The table lists band gap and ionisation energy for 6 films with (10-10) faces. All values were calculated with PW91 in SIESTA.

```
crystal         crystal structure                     film  band gap (eV)  ionisation energy (eV)
ZnO(10-10)               wurtzite                    8.4 Å           1.24                   5.964
ZnS(10-10)                      –   10 Å, S at the surface           2.49                   6.073
Zn3TeS2(10-10)                  –  10 Å, Te at the surface           0.89                   4.236
Rb2SnF6(10-10)              P-3m1                   10.7 Å           4.87                   7.288
KAgBr2(10-10)               P-3m1                   11.0 Å           2.34                   5.492
BaNaP(10-10)                P-62m                    6.8 Å           0.64                   1.894
```

Where the ionisation energy is higher, the band gap is usually larger as well. The trend is not followed by ZnO(10-10) and KAgBr2(10-10). The ionisation energy of ZnO(10-10) is higher (5.964 eV, against 5.492 eV for KAgBr2(10-10)), while the band gap of ZnO(10-10), at 1.24 eV, is smaller than the 2.34 eV of KAgBr2(10-10).